The density, formation energy, longitudinal speed of sound and minimum optical phonon frequency of crystals that contain hafnium from calculation

For 14 crystals that contain hafnium, the table gives the density, formation energy, longitudinal speed of sound and minimum optical phonon frequency as calculated with r2SCAN in the unnamed plane-wave code.

```
crystal              density (g/cm³)  formation energy (eV/atom)  longitudinal speed of sound (km/s)  min. optical phonon at Γ (cm⁻¹)
HfV3N4 (P4/mmm)                  8.4                      −1.276                               7.692                             −140
Hf2Ni3S2 (R-3m)                  9.7                      −0.588                               4.866                              −58
HfAl2W3C2 (P3m1)                12.1                      −0.217                               5.534                               61
HfMo3N4 (P-6m2)                 10.4                      −0.600                               7.085                               81
HfTiNi2Sn2 (Pmn2_1)              9.0                      −0.627                               5.229                               84
ZrHf2NbN4 (I-4m2)               10.8                      −1.713                               6.766                               86
HfVMo2 (P2/m)                   10.8                       0.057                               4.994                              121
HfZn3 (Fm-3m)                    9.9                      −0.082                               3.959                              132
HfTi2TaN4 (I-4m2)               10.2                      −1.696                               7.274                              136
Hf2Nb2C3 (I4/mmm)               10.3                      −0.775                               6.280                              155
HfTaC2 (P4/mmm)                 13.6                      −0.959                               6.521                              160
HfTi2C3 (P-3m1)                  7.8                      −1.034                               8.006                              160
HfTi2N3 (I4/mmm)                 8.5                      −1.913                               7.829                              163
HfTiB2 (P4/mmm)                  8.0                      −0.380                               6.038                              173
```

A higher longitudinal speed of sound mostly goes with a lower formation energy. HfTi2C3 runs against this tendency: its longitudinal speed of sound is higher than that of ZrHf2NbN4 (8.006 km/s vs. 6.766 km/s), but its formation energy is higher (−1.034 eV/atom vs. −1.713 eV/atom). The longitudinal speed of sound is highest for HfTi2C3 (8.006 km/s) and lowest for HfZn3 (3.959 km/s). Averaged over the 5 crystals that contain nitrogen, the longitudinal speed of sound is 7.329 km/s. The remaining crystals average 5.714 km/s. Where a frequency is negative, it stands for an imaginary mode, and the structure is then not stable in this form.